Maximum shift of a host atom and defect formation energy across point defects in crystals that contain copper

Below are 20 point defects in crystals that contain copper. The maximum shift of a host atom and defect formation energy shown for them are PBEsol results from the unnamed code.

```
crystal,crystal structure,defect,max. shift of a host atom (Å),defect formation energy (eV)
Cu3SbTe4,I-42m,"Cu-on-Sb antisite, cell of 40 atoms",0.29,0.209
CdCu2SnO4,P312,"Cu vacancy, cell of 23 atoms",0.14,1.031
In2Cu2SeS3,C2,"Se-on-S antisite (site 2 of 2), cell of 32 atoms",0.17,0.256
MnCuSb,I-4m2,"O interstitial, cell of 25 atoms",0.44,-0.274
Cu3PS4,Pmn2_1,"H interstitial, cell of 33 atoms",0.53,1.369
YCu2,Imma,"Y vacancy, cell of 23 atoms",0.16,3.155
CoCuSn2,P-3m1,"Sn-on-Cu antisite, cell of 36 atoms",0.18,0.599
Cu3SbSe4,I-42m,"Sb-on-Cu antisite (site 1 of 2), cell of 32 atoms",0.40,1.714
NbCuPd6,P4/mmm,"Pd-on-Cu antisite, cell of 32 atoms",0.03,0.213
Y2InCu,P4/mmm,"Cu vacancy, cell of 31 atoms",0.07,0.794
CuIrGeS4,Imma,"Ge vacancy, cell of 27 atoms",0.14,3.434
Cu6GeSn,Pmm2,"Sn-on-Ge antisite, cell of 32 atoms",0.08,0.102
CoCu2SnS4,I-42m,"Sn vacancy, cell of 31 atoms",0.08,2.081
CuAuSb,Pmm2,"Sb interstitial, cell of 25 atoms",0.68,2.570
Zn2InCuSe4,I-42m,"Zn vacancy, cell of 31 atoms",0.16,2.223
FeCuSe2,P-42m,"Cu-on-Fe antisite, cell of 32 atoms",0.05,0.528
Ca3Zn2Cu2P4,P-3m1,"Ca-on-Zn antisite, cell of 44 atoms",0.18,-0.053
Cu2PdO4,I4_1/a,"Cu vacancy (site 1 of 2), cell of 27 atoms",0.19,3.056
SrCaCu2P2,P-3m1,"Ca vacancy, cell of 23 atoms",0.08,3.660
Al2Ni3Cu3,P-4m2,"Cu-on-Ni antisite (site 1 of 3), cell of 32 atoms",0.04,0.494
```

For these crystals, the defect formation energy and the maximum shift of a host atom show no clear link. 4 of the crystals contain antimony. Their average maximum shift of a host atom comes to 0.45 Å. The other crystals average 0.14 Å. In the table, the Sb interstitial in CuAuSb has the largest maximum shift of a host atom. That value is 0.68 Å. At the other end sits the Pd-on-Cu antisite in NbCuPd6, with 0.03 Å.